### Computed mean nearest-neighbour distance, formation energy, band gap and density of states near the Fermi level of selected crystals of space group P3m1 that contain sulfur

The table lists the mean nearest-neighbour distance, formation energy, band gap and density of states near the Fermi level of 8 crystals of space group P3m1 that contain sulfur. All values were calculated with PBE in VASP 6.6.1.

| crystal | mean nearest-neighbour distance (Å) | formation energy (eV/atom) | band gap (eV) | DOS within 0.2 eV of the Fermi level (states/eV per atom) |
|---|---|---|---|---|
| LiGaTeS | 2.656 | -0.5735 | 0.000 | 0.245 |
| Pd2Pt2Te2SeS | 2.693 | -0.1906 | 0.000 | 0.505 |
| AuSn2SbS5 | 2.653 | -0.1643 | 0.000 | 0.510 |
| Ni2Pd2Te2SeS | 2.580 | -0.2110 | 0.000 | 0.591 |
| CdCu3Se2S2 | 2.338 | -0.2205 | 0.000 | 0.751 |
| K2Sn2CS | 2.694 | 0.1260 | 0.000 | 0.756 |
| Co2Pd2Te2SeS | 2.543 | -0.1584 | 0.000 | 0.790 |
| Cu2SeS | 2.309 | -0.1582 | 0.000 | 0.812 |

Crystals with a higher formation energy mostly have a higher density of states near the Fermi level as well. Pd2Pt2Te2SeS does not fit this pattern when set beside CdCu3Se2S2. Its formation energy is higher, -0.1906 eV/atom against -0.2205 eV/atom. Its density of states near the Fermi level is lower, 0.505 states/eV per atom against 0.751 states/eV per atom. The highest formation energy in the table belongs to K2Sn2CS, with 0.1260 eV/atom. The lowest belongs to LiGaTeS, with -0.5735 eV/atom.